Here we have 7 crystals that contain tellurium. Their formation energy, maximum zone-centre phonon frequency without LO shift and volume per atom were computed with SevenNet-0, using SevenNet 0.13.0.

| crystal | structure | formation energy (eV/atom) | max. phonon at Γ, no LO shift (cm⁻¹) | volume per atom (Å³) |
|---|---|---|---|---|
| AuSbTe2 | P3m1 | -0.080 | 123.54 | 36.510 |
| AlGaTe3 | C2/m | -0.312 | 240.20 | 30.016 |
| Cd3Pb3Te5S | Pmmm | -0.341 | 115.71 | 30.783 |
| BeCd3Te2Se2 | P3m1 | -0.444 | 458.49 | 29.436 |
| ScAuTe2 | R-3m | -0.774 | 198.13 | 33.268 |
| Th2SbPTe2 | P-4m2 | -1.100 | 211.05 | 28.028 |
| Ce2TeS2 | P-3m1 | -1.849 | 221.87 | 28.926 |

For the formation energy, the extremes are AuSbTe2 (-0.080 eV/atom) and Ce2TeS2 (-1.849 eV/atom). The formation energy and the volume per atom move in the same direction for most of these crystals, with a higher formation energy generally meaning a larger volume per atom. The tendency does not hold for AlGaTe3 and ScAuTe2. The formation energy is -0.312 eV/atom for AlGaTe3 and -0.774 eV/atom for ScAuTe2, while the volume per atom is 30.016 Å³ and 33.268 Å³ respectively, so the volume per atom of AlGaTe3 is smaller.